Below are the band gap and bulk modulus of 13 crystals that contain germanium. They were calculated with LDA. The program was the unnamed code. Mean atomic mass comes directly from the formula. The calculations do not produce it. Band gaps calculated with LDA are usually smaller than measured ones.

| crystal | structure | band gap (eV) | bulk modulus (GPa) | mean atomic mass (u) |
|---|---|---|---|---|
| Fe3Ge | Pm-3m | 0.00 | 207 | 60.0 |
| CoGe | P2_13 | 0.00 | 197 | 65.8 |
| MoGe2 | I4/mmm | 0.00 | 188 | 80.4 |
| NiGe | Pnma | 0.00 | 165 | 65.7 |
| YGe3 | Cmcm | 0.00 | 88 | 76.7 |
| SiGe | P6_3mc | 0.32 | 85 | 50.4 |
| LiGeN | P6_3mc | 1.51 | 77 | 31.2 |
| GeAs | I4mm | 0.00 | 73 | 73.8 |
| GeSe | Fm-3m | 0.34 | 71 | 75.8 |
| Bi4Ge3O12 | I-43d | 3.64 | 65 | 65.6 |
| GeS | Cmcm | 0.08 | 48 | 52.3 |
| Cs2GeF6 | Fm-3m | 6.52 | 24 | 50.3 |
| GeSe2 | I-42d | 1.03 | 18 | 76.9 |

Crystals with a larger band gap mostly have a lower bulk modulus. LiGeN and GeS go against this tendency. The band gap of LiGeN is larger, at 1.51 eV against 0.08 eV. Yet its bulk modulus is higher, at 77 GPa against 48 GPa.